**Computed minimum direct gap, surface energy and mean nearest-neighbour distance of selected films with (0001) faces**

This table gives the minimum direct gap, surface energy and mean nearest-neighbour distance of 6 films with (0001) faces, as obtained from PBEsol calculations carried out in CP2K 2026.2.

```
crystal,crystal structure,film,minimum direct gap (eV),surface energy (J/m²),mean nearest-neighbour distance (Å)
GeO2(0001),P3_221,11.4 Å,3.6,0.63,1.757
Al2O3(0001),R-3c,10.8 Å,4.9,1.84,1.816
Ga2O3(0001),R-3c,9.0 Å,2.7,1.14,1.892
AlN(0001),P6_3/mmc,10.5 Å,3.6,1.02,1.916
Rh2S3(0001),R-3c,10.6 Å,0.5,1.27,2.277
Te(0001),P3_121,6.0 Å,1.0,0.25,3.078
```

Of all entries, Al2O3(0001) shows the largest minimum direct gap, at 4.9 eV, while Rh2S3(0001) shows the smallest minimum direct gap, at 0.5 eV. Looking down the table, one sees that the minimum direct gap mostly runs opposite to the mean nearest-neighbour distance: crystals with a larger mean nearest-neighbour distance usually have a smaller minimum direct gap.

A comparison of Al2O3(0001) with GeO2(0001) runs against this tendency: Al2O3(0001) has a larger mean nearest-neighbour distance (1.816 Å against 1.757 Å), and yet its minimum direct gap, 4.9 eV, is larger than the 3.6 eV of GeO2(0001). For the 3 crystals that contain oxygen, the mean minimum direct gap comes to 3.7 eV. The other crystals give a mean of 1.7 eV.